The defect formation energy and maximum shift of a host atom given here for 11 arsenic vacancies in crystals that contain phosphorus come from MACE-MPA-0+D3(BJ) calculations in MACE 0.3.16.

\begin{tabular}{lrrrr}
\hline
crystal & crystal structure & defect & defect formation energy (eV) & max. shift of a host atom (Å) \\
\hline
In4AsPN2 & I-42m & As vacancy, cell of 31 atoms & 1.2 & 0.387 \\
Al5AsP4 & I-4 & As vacancy, cell of 39 atoms & 3.4 & 0.401 \\
Ga2AsP & P-4m2 & As vacancy, +1\% biaxial strain in the (001) plane, cell of 31 atoms & 2.8 & 0.443 \\
Ga3As2P & P3m1 & As vacancy (site 2 of 2), cell of 23 atoms & 2.7 & 0.456 \\
Al7Sb2As2P3 & R3m & As vacancy (site 2 of 2), cell of 55 atoms & 3.2 & 0.482 \\
GaIn3As2P2 & Pmm2 & As vacancy (next to 4 In), cell of 31 atoms & 1.7 & 0.578 \\
Al2GaAs2P & P3m1 & As vacancy (next to 4 Al), +1.5\% biaxial strain in the (0001) plane, cell of 23 atoms & 3.6 & 0.589 \\
GaInAsP & Cm & As vacancy (site 3 of 3), cell of 23 atoms & 1.8 & 0.633 \\
AlIn6As5P2 & Cm & As vacancy (site 4 of 5), cell of 27 atoms & 1.8 & 0.650 \\
Ga4SbAs2P & Pmm2 & As vacancy (site 2 of 2), cell of 31 atoms & 2.4 & 0.687 \\
AlGa5As3P3 & Pmm2 & As vacancy (site 3 of 3), cell of 23 atoms & 2.7 & 0.964 \\
\hline
\end{tabular}

The defect formation energy shows no clear dependence on the maximum shift of a host atom in these data. Mean defect formation energy: 1.6 eV for the 4 crystals that contain indium, 3.0 eV for the rest. The As vacancy in GaIn3As2P2 and the As vacancy in Al2GaAs2P have nearly the same maximum shift of a host atom (0.578 Å and 0.589 Å) but clearly different defect formation energy (1.7 eV and 3.6 eV).